**Calculated effective hole mass and minimum direct gap of crystals that contain magnesium**

Below are 10 crystals that contain magnesium. The effective hole mass and minimum direct gap in the table come from PBEsol calculations run in Quantum ESPRESSO 7.5. Unlike the other columns, the mean atomic mass comes from the formula, not from the calculations.

| crystal | structure | hole mass (mₑ) | mean atomic mass (u) | minimum direct gap (eV) |
|---|---|---|---|---|
| MgCd2Te3 | I-4m2 | 0.230 | 105.32 | 1.138 |
| MgZn3SeS3 | R3m | 0.375 | 49.45 | 1.578 |
| MgWN2 | P6_3/mmc | 0.365 | 59.04 | 1.717 |
| Mg2Zn3Se2S3 | R3m | 0.398 | 49.89 | 1.817 |
| MgSnO2 | P2_1/m | 1.204 | 43.75 | 2.303 |
| MgHgO2 | R-3m | 1.297 | 64.22 | 2.375 |
| Mg7Se6S | Imm2 | 0.811 | 48.29 | 2.526 |
| Mg4Hf2SiGeN8 | P1 | 2.575 | 41.69 | 2.893 |
| Mg3Ti2O7 | Cmc2_1 | 0.996 | 23.39 | 2.920 |
| Mg3Zn3W2N8 | Pm | 1.362 | 46.80 | 3.157 |

There is a tendency for the minimum direct gap to be larger where the effective hole mass is larger. MgSnO2 and Mg7Se6S go against this: the effective hole mass of MgSnO2 is larger (1.204 mₑ against 0.811 mₑ), yet its minimum direct gap is smaller (2.303 eV against 2.526 eV). The effective hole mass ranges from 0.230 mₑ for MgCd2Te3 up to 2.575 mₑ for Mg4Hf2SiGeN8.